**Calculated band gap, density of states near the Fermi level, density and formation energy of crystals of space group P-3m1**

This table holds the band gap, density of states near the Fermi level, density and formation energy that I calculated for 8 crystals of space group P-3m1. The calculations were done with rSCAN in VASP.

```
crystal   band gap (eV)  DOS within 0.2 eV of the Fermi level (states/eV per atom)  density (g/cm³)  formation energy (eV/atom)
ZrPdTe4            0.00                                                       0.29            6.726                       -0.67
HfPdTe4            0.00                                                       0.28            7.426                       -0.63
Ta2NbP3            0.00                                                       0.58            9.385                       -0.56
SrSi2Ge2           0.00                                                       0.22            4.179                       -0.12
TiTa               0.00                                                       1.33           10.661                        0.16
ScTa               0.00                                                       1.09            9.104                        0.22
HfTa               0.00                                                       1.39           14.843                        0.26
ZrTa               0.00                                                       1.53           11.034                        0.27
```

On the whole, a higher density of states near the Fermi level goes with a higher density in this table. An exception is ZrPdTe4: its density of states near the Fermi level (0.29 states/eV per atom) is higher than that of HfPdTe4 (0.28 states/eV per atom), yet its density (6.726 g/cm³) is lower than that of HfPdTe4 (7.426 g/cm³). Down the group, the density grows from one member to the next: TiTa 10.661 g/cm³, ZrTa 11.034 g/cm³, HfTa 14.843 g/cm³.